Change in volume per atom, distance to the site's neighbours and maximum gap near the Fermi level computed for point defects in crystals that contain selenium

This table lists the change in volume per atom, distance to the site's neighbours and maximum gap near the Fermi level of 9 point defects in crystals that contain selenium, calculated with GFN1-xTB in tblite.

| crystal | crystal structure | defect | change in volume (%) | mean distance to neighbours (Å) | max. gap near the Fermi level (eV) |
|---|---|---|---|---|---|
| MoSeS | R3m | 14.3% Sb | −3.36 | 2.849 | 1.131 |
| WMoSeS3 | P3m1 | 8.33% Cl | 1.89 | 2.603 | 1.045 |
| WMo3Se8 | Pmm2 | Ta-doped, cell of 24 atoms | −2.22 | 2.553 | 0.971 |
| W2SeS3 | P-3m1 | 4.17% As | −1.08 | 2.520 | 0.508 |
| MoSe2 | R3m | P-doped, −0.75% biaxial strain in the (0001) plane, cell of 36 atoms | −1.61 | 2.513 | 0.919 |
| W4SeS7 | Cm | 14.3% P | −2.85 | 2.470 | 0.467 |
| W3MoSe3S5 | Cm | 10% P | −1.24 | 2.463 | 0.557 |
| WSeS | P3m1 | Mo-doped, cell of 36 atoms | 0.25 | 2.451 | 1.267 |
| WSe2 | P6_3/mmc | V-doped, −4.5% biaxial strain in the (0001) plane, cell of 24 atoms | −1.38 | 2.418 | 0.575 |

In this table, the distance to the site's neighbours and the change in volume per atom show no clear relation. Within the table, the change in volume per atom is largest for WMoSeS3 with 8.33% Cl, at 1.89 %, and smallest for MoSeS with 14.3% Sb, at −3.36 %.